We calculated the bulk modulus and shear modulus of 12 crystals that contain silver with PBE+D3(BJ), using VASP. The results are shown in the table below. We should keep in mind that the mean atomic mass is not a calculated result. It is simply read off from the formula.

\begin{tabular}{lrrr}
\hline
crystal & bulk modulus (GPa) & mean atomic mass (u) & shear modulus (GPa) \\
\hline
AgSbI4 (P3m1) & 29.9 & 122.9 & 3 \\
AgAuS (Cmcm) & 43.8 & 112.3 & 14 \\
ScAgI4 (P2/m) & 16.8 & 110.1 & 8 \\
AgSbBr4 (P2/m) & 16.0 & 91.5 & 7 \\
AgAsBr4 (C2/m) & 16.8 & 83.7 & 8 \\
CuAgS (Cmcm) & 52.1 & 67.8 & 17 \\
InAgCl4 (C2/m) & 18.8 & 60.7 & 8 \\
AlInAg2Cl8 (P-1) & 19.6 & 53.4 & 9 \\
CoAg2GeO4 (P-3m1) & 71.3 & 51.4 & 28 \\
AgIO4 (I-42m) & 36.4 & 49.8 & 9 \\
ScAgCl4 (P2/m) & 16.9 & 49.1 & 6 \\
MgAgF3 (cubic perovskite) & 85.1 & 37.8 & 40 \\
\hline
\end{tabular}

The bulk modulus and the shear modulus tend to go together here. In most cases, a crystal whose bulk modulus is higher also has a shear modulus that is higher, although there can be exceptions. One exception is given by AgSbI4 and ScAgI4, with values of bulk modulus of 29.9 GPa and 16.8 GPa and values of shear modulus of 3 GPa and 8 GPa. Here the crystal with the higher bulk modulus, AgSbI4, has the lower shear modulus. Of all the crystals in the table, MgAgF3 has the highest shear modulus, at 40 GPa, and AgSbI4 has the lowest shear modulus, at 3 GPa.